**Table of volume per atom and density for crystals that contain aluminium**

We have now calculated the volume per atom and density for 15 crystals that contain aluminium, using PBE in the unnamed code, and the results are collected in the table. The mean atomic mass is not a calculated result. It follows directly from the formula.

```
crystal	mean atomic mass (u)	volume per atom (Å³)	density (g/cm³)
AlIr (CsCl type)	110	13.715	13.270
Al6NiRh3IrRu (Fmmm)	69	13.340	8.533
ScNb2AlPb4O12 (Amm2)	64	13.382	7.933
AlGa2In3N6 (C2/m)	50	11.153	7.381
Al4Ni5Cu7 (P-43m)	53	11.991	7.324
Y2AlIn5 (I4/mmm)	97	24.238	6.670
NbAlN2 (P-3m1)	37	9.796	6.268
La2Al2InSb (Imm2)	95	27.264	5.769
Al2In3As3N2 (Cm)	65	20.407	5.299
Al9Co2 (P2_1/c)	33	15.086	3.609
AlCuS2 (Pmn2_1)	39	18.970	3.384
Al3B3SbN5 (Amm2)	25	13.880	3.042
Al2AsP (P3m1)	40	22.142	2.997
Al2GaP3 (Cmc2_1)	36	20.890	2.870
K2NaAlAsP (Ima2)	39	26.907	2.408
```

As a rough rule here, the higher the density, the higher the mean atomic mass. The trend does not hold for AlGa2In3N6 compared with La2Al2InSb. With 7.381 g/cm³ against 5.769 g/cm³, AlGa2In3N6 has the higher density, but its mean atomic mass of 50 u is lower than that of La2Al2InSb, which is 95 u.

La2Al2InSb has the heavier atoms, yet it is the less dense of the two. The reason is that its atoms take up more room, with a volume per atom of 27.264 Å³ against 11.153 Å³ for AlGa2In3N6. At the top end of the density column is AlIr (13.270 g/cm³), and at the bottom end is K2NaAlAsP (2.408 g/cm³).